Worked example: the density and effective hole mass of crystals that contain zirconium

For 14 crystals that contain zirconium, the density and effective hole mass were computed with PBE+D3(BJ). The program used was GPAW. The table summarises the results.

| crystal | structure | density (g/cm³) | hole mass (mₑ) |
|---|---|---|---|
| ZrPI | P3m1 | 5.25 | 1.06 |
| BaZrI2O2 | P4mm | 5.82 | 0.71 |
| ZrBrN | Pmmn | 4.82 | 0.70 |
| ZrSnS4 | P-3m1 | 4.25 | 0.67 |
| ZrHfS4 | P-3m1 | 5.08 | 0.64 |
| ZrHf2S6 | C2/m | 5.46 | 0.64 |
| ZrHfS4 | P2/m | 5.08 | 0.64 |
| ZrS2 | CdI2 type | 3.97 | 0.61 |
| ZrHfSeS3 | Cm | 5.50 | 0.55 |
| ZrSnSe3S | P3m1 | 5.46 | 0.52 |
| ZrSn3Se2S6 | C2/m | 4.78 | 0.38 |
| Zr2Sn3Se5S5 | P3m1 | 5.13 | 0.33 |
| Zr3SeS5 | P3m1 | 4.28 | 0.30 |
| ZrHfSe2S2 | Cm | 5.93 | 0.30 |

If we compare density and effective hole mass, no consistent pattern emerges in this set. Of the crystals in the table, ZrHfSe2S2 has the highest density, 5.93 g/cm³, and ZrS2 has the lowest, 3.97 g/cm³.